# Calculated change in volume per atom, substitution energy and maximum gap near the Fermi level of tellurium-doped crystals

The data set covers 17 tellurium-doped crystals. For each of them it gives the change in volume per atom, substitution energy and maximum gap near the Fermi level, calculated with PBE using GPAW.

```
crystal     crystal structure                                                               defect  change in volume (%)  substitution energy (eV)  max. gap near the Fermi level (eV)
InBr                     Cmcm                                           Te-doped, cell of 24 atoms                 −3.67                     1.643                               0.723
CuI                  wurtzite                                           Te-doped, cell of 36 atoms                 −0.34                     0.500                               1.099
RbI                 CsCl type                                           Te-doped, cell of 32 atoms                 −0.02                     2.558                               2.707
CaMgAsBr                 Pmm2                                           Te-doped, cell of 32 atoms                  0.86                     0.064                               0.989
AlP                      Imm2  Te-doped, +0.8% biaxial strain in the (110) plane, cell of 32 atoms                  0.92                     1.487                               1.283
LiBr                   I4/mmm    Te-doped, +2% biaxial strain in the (001) plane, cell of 32 atoms                  1.06                     3.246                               3.560
Al2AsP                    R3m                                           Te-doped, cell of 28 atoms                  1.19                     1.232                               1.407
ZnCdSe2                  P3m1                                           Te-doped, cell of 36 atoms                  1.20                     0.645                               0.548
Pb2SeS                   R-3m                                           Te-doped, cell of 28 atoms                  1.24                     0.478                               0.426
KBr                      R-3m  Te-doped, −2.4% biaxial strain in the (111) plane, cell of 32 atoms                  1.52                     3.310                               3.064
CsK3Br4                 Im-3m                                           Te-doped, cell of 32 atoms                  1.62                     3.005                               2.708
NaBr                rock salt                                           Te-doped, cell of 32 atoms                  1.98                     3.322                               2.868
Zn2Cd2HgS5                R3m                                           Te-doped, cell of 30 atoms                  2.38                     0.493                               0.700
Al4GaSbAs4                R3m                                           Te-doped, cell of 30 atoms                  2.46                     1.005                               0.262
BP                   wurtzite                                           Te-doped, cell of 36 atoms                  2.55                     3.720                               1.087
Al2Ga3As5                 R3m                                           Te-doped, cell of 30 atoms                  2.56                     0.916                               0.449
Sn2SeS3                  R-3m                                           Te-doped, cell of 24 atoms                  2.57                     0.667                               0.368
```

The largest maximum gap near the Fermi level in the table belongs to Te-doped LiBr, at 3.560 eV, and the smallest to Te-doped Al4GaSbAs4, at 0.262 eV. A larger maximum gap near the Fermi level usually goes with a higher substitution energy in this table, with some exceptions. For Te-doped CaMgAsBr and Te-doped Al4GaSbAs4 the tendency is reversed: maximum gap near the Fermi level 0.989 eV against 0.262 eV, substitution energy 0.064 eV against 1.005 eV, so Te-doped CaMgAsBr has the larger maximum gap near the Fermi level but the lower substitution energy. For the crystals that contain bromine, 6 in number, the mean maximum gap near the Fermi level is 2.319 eV. The rest come to 0.940 eV.

All defects are taken as neutral. Their energies refer to exchange of atoms with the pure elements.